For 6 films with (100) faces, I calculated the minimum direct gap and ionisation energy with rVV10, using VASP. The values are collected below. These values refer to structures relaxed beforehand with PBE.

\begin{tabular}{lrrrr}
\hline
crystal & crystal structure & film & minimum direct gap (eV) & ionisation energy (eV) \\
\hline
LaCuSeO(100) & P4/nmm & 6.1 Å & 0.9 & 3.47 \\
Sc2GeTe2Se2(100) & Imm2 & 5.7 Å & 1.1 & 4.90 \\
HfO2(100) & P4\_2/nmc & 5.4 Å & 2.4 & 4.93 \\
Al2GaInN4(100) & I-4 & 11.5 Å & 0.5 & 4.96 \\
In2SeS2(100) & C2 & 14.8 Å & 0.4 & 6.02 \\
TiO2(100) & – & 14 Å, O at the surface & 2.2 & 7.74 \\
\hline
\end{tabular}

The minimum direct gap and the ionisation energy vary largely independently of each other in these data.